**Calculated surface energy and work function for films with (110) faces that contain molybdenum**

Below are 7 films with (110) faces that contain molybdenum. Their surface energy and work function come from calculations with LDA, run in Quantum ESPRESSO.

```
crystal	crystal structure	film	surface energy (J/m²)	work function (eV)
TiMoSi4(110)	F222	4.0 Å	2.25	4.535
WMoSi4(110)	P4/mmm	6.8 Å	2.56	4.497
TiMo(110)	C2/m	9.8 Å	2.77	3.994
NbMo(110)	I4_1/amd	6.7 Å	3.01	4.796
MoB(110)	I4_1/amd	4.4 Å	3.21	5.054
Mo(110)	bcc	13.2 Å	3.31	4.858
WMo4(110)	I4/m	4.9 Å	3.64	4.204
```

The surface energy and the work function show no clear relation in this table.